Below are the substitution energy, distance to the site's neighbours and change in volume per atom of 15 tantalum-doped crystals that contain oxygen. All values were calculated with PET-OMAD-S, using UPET.

| crystal | crystal structure | defect | substitution energy (eV) | mean distance to neighbours (Å) | change in volume (%) |
|---|---|---|---|---|---|
| Hf2CO | R-3m | Ta-doped, cell of 28 atoms | 1.360 | 2.2652 | -0.633 |
| Hf2GeSnO8 | Immm | Ta-doped, cell of 36 atoms | 1.741 | 1.9955 | -0.576 |
| Ba2Nb5O9 | P4/mmm | Ta-doped, cell of 32 atoms | -0.142 | 2.0696 | -0.111 |
| NbO | Pm-3m | Ta-doped, cell of 24 atoms | 0.017 | 2.0807 | -0.029 |
| Sr2TiPbO6 | P4mm | Ta-doped, cell of 40 atoms | -0.229 | 1.8356 | 0.005 |
| IrWO4 | Cmmm | Ta-doped, cell of 24 atoms | -2.728 | 2.0002 | 0.607 |
| HfWO4 | Cmmm | Ta-doped, cell of 24 atoms | -3.187 | 2.0224 | 0.738 |
| WO3 | P4/nmm | Ta-doped, cell of 32 atoms | -0.932 | 1.9343 | 0.950 |
| LiInMo3O8 | P3m1 | Ta-doped, cell of 26 atoms | -1.599 | 2.0346 | 1.040 |
| Li2PtOsO6 | R-3 | Ta-doped, cell of 40 atoms | -6.153 | 1.9588 | 1.072 |
| ReW2O9 | Cmmm | Ta-doped, cell of 24 atoms | -1.701 | 1.9590 | 1.171 |
| ReMoO6 | P4mm | Ta-doped, cell of 32 atoms | -2.233 | 1.9524 | 1.301 |
| HfWO5 | Pmma | Ta-doped, cell of 28 atoms | -1.104 | 1.9606 | 1.345 |
| IrO2 | P4_2/mnm | Ta-doped, cell of 24 atoms | -5.877 | 1.9818 | 1.768 |
| WMoO6 | P4cc | Ta-doped, cell of 32 atoms | -1.573 | 1.9227 | 3.263 |

The largest change in volume per atom belongs to Ta-doped WMoO6 (3.263 %), the smallest change in volume per atom to Ta-doped Hf2CO (-0.633 %). The change in volume per atom tends to fall as the substitution energy rises.

An exception: Ta-doped HfWO5, with a higher substitution energy than Ta-doped HfWO4 (-1.104 eV against -3.187 eV), has a change in volume per atom of 1.345 %, which is larger than the 0.738 % of Ta-doped HfWO4. With substitution energy values of -1.599 eV and -1.573 eV, Ta-doped LiInMo3O8 and Ta-doped WMoO6 are nearly alike in this respect, yet their change in volume per atom is 1.040 % and 3.263 %, respectively. Averaged over the 3 crystals that contain molybdenum, the change in volume per atom is 1.868 %. Averaged over the others, it is 0.526 %. The defects are neutral, and their energies refer to atoms exchanged with the pure elements.